**Overview of the calculated volume per atom and density of crystals that contain oxygen**

Calculations with r2SCAN in the unnamed plane-wave code were carried out for 9 crystals that contain oxygen. The resulting volume per atom and density are summarized in the table.

| crystal | volume per atom (Å³) | density (g/cm³) |
|---|---|---|
| Hg4S3O (P-43m) | 23.7 | 8.0 |
| SiO2 (Imma) | 18.6 | 1.8 |
| SiO2 (I4/mmm) | 17.4 | 1.9 |
| CdO (rock salt) | 13.0 | 8.2 |
| SnO2 (P4_2/mnm) | 12.1 | 6.9 |
| IrO (NiAs type) | 11.7 | 14.8 |
| CuO (Cccm) | 10.9 | 6.1 |
| ZnO2 (Pa-3) | 9.6 | 5.6 |
| MgO (NiAs type) | 9.4 | 3.6 |

The density and the volume per atom do not appear to be related in any systematic way here. Density is obtained as the ratio of the mean atomic mass to the volume per atom. For masses in u and volumes in Å³, a factor of 1.6605 converts the result to g/cm³. The volume per atom is largest for Hg4S3O (23.7 Å³) and smallest for MgO (9.4 Å³).